We calculated the change in volume per atom and maximum gap near the Fermi level of 7 point defects in crystals that contain sulfur with GFN1-xTB, using tblite, and collected the results in the table.

```
crystal   crystal structure                                                              defect  change in volume (%)  max. gap near the Fermi level (eV)
W3SeS5                   Cm                                          Mo-doped, cell of 27 atoms                  0.20                                 1.6
W2SeS3                P-3m1                                                            16.7% As                 -2.50                                 0.4
Mo2Se3S              Pmn2_1                                          As-doped, cell of 24 atoms                 -3.55                                 0.7
WMoSe2S2               P3m1                                          Ta-doped, cell of 24 atoms                 -0.78                                 1.0
WMoS4                 P-6m2  Nb-doped, +3% biaxial strain in the (0001) plane, cell of 24 atoms                 -0.60                                 1.0
WS2                P6_3/mmc  Cl-doped, +2% biaxial strain in the (0001) plane, cell of 24 atoms                  0.67                                 1.2
W2Se3S               Pmn2_1                                                            8.33% Sb                 -1.70                                 0.6
```

Start with the extremes: the change in volume per atom is largest for Cl-doped WS2, at 0.67 %, and smallest for As-doped Mo2Se3S, at -3.55 %. As a rule, the larger the change in volume per atom, the larger the maximum gap near the Fermi level, though not without exceptions. Not every pair follows this. For W2SeS3 with 16.7% As and As-doped Mo2Se3S the change in volume per atom is -2.50 % and -3.55 %, and the maximum gap near the Fermi level is 0.4 eV and 0.7 eV, so W2SeS3 with 16.7% As has the larger change in volume per atom but the smaller maximum gap near the Fermi level.